Silicon-doped crystals that contain cobalt: calculated maximum atomic spin moment and substitution energy

The following table summarizes the maximum atomic spin moment and substitution energy calculated for 7 silicon-doped crystals that contain cobalt, where every calculation used PBEsol in the unnamed plane-wave code.

```
crystal   crystal structure                      defect  max. spin moment of an atom (μB)  substitution energy (eV)
Al4CoNi3              Im-3m  Si-doped, cell of 32 atoms                               0.4                      0.11
AlFeCo2             Heusler  Si-doped, cell of 32 atoms                               2.8                     -0.42
TiAlCo2             Heusler  Si-doped, cell of 32 atoms                               0.6                     -0.44
GaCo              CsCl type  Si-doped, cell of 32 atoms                               0.2                     -0.48
FeCo2Ge             Heusler  Si-doped, cell of 32 atoms                               2.8                     -0.81
Ga4FeCo3             P4/mmm  Si-doped, cell of 32 atoms                               0.0                     -0.82
Fe2CoGe               F-43m  Si-doped, cell of 32 atoms                               2.7                     -0.87
```

In this set of crystals, knowing the substitution energy gives little indication of the maximum atomic spin moment. The substitution energy of Si-doped FeCo2Ge (-0.81 eV) is close to that of Si-doped Ga4FeCo3 (-0.82 eV), yet the two differ markedly in maximum atomic spin moment, with 2.8 μB against 0.0 μB.